Below are the maximum gap near the Fermi level and maximum atomic spin moment of 11 point defects in crystals that contain sulfur, all computed with HISS using the unnamed plane-wave code. The geometries used here were relaxed with r2SCAN beforehand.

```
crystal      crystal structure                                      defect  max. gap near the Fermi level (eV)  max. spin moment of an atom (μB)
BeS                zinc blende                  Bi-doped, cell of 54 atoms                               2.219                              0.20
Zn2Cd2SeS3                 R3m  Cd vacancy (site 1 of 2), cell of 31 atoms                               2.188                              0.39
Mg3Cd3Te2S4                 Pm  Mg vacancy (site 1 of 3), cell of 23 atoms                               1.810                              0.46
CuSbS2                    Pnma                  Mn-doped, cell of 32 atoms                               1.603                              4.41
Ga2S3                       Cc                  Pb-doped, cell of 30 atoms                               1.524                              0.27
Mg2InAgS4                I-42m                                       5% Bi                               1.443                              0.33
In5AgSe4S4               P-42m                   N-doped, cell of 28 atoms                               1.422                              0.79
Ga2SeS2                 I4_1md                  Sn-doped, cell of 30 atoms                               1.348                              0.24
Ga2Ag2Te3S                  C2                   P-doped, cell of 32 atoms                               0.932                              0.36
Mg2InCuS4                I-42m                  Bi-doped, cell of 32 atoms                               0.904                              0.28
Cd4Te3S                   Pmm2                  Sb-doped, cell of 32 atoms                               0.701                              0.37
```

At 2.219 eV, the maximum gap near the Fermi level of Bi-doped BeS is the largest in the table. At 0.701 eV, that of Sb-doped Cd4Te3S is the smallest. The maximum atomic spin moment says little about the maximum gap near the Fermi level in this set of crystals. The 3 crystals that contain tellurium have a mean maximum gap near the Fermi level of 1.148 eV, the others one of 1.581 eV.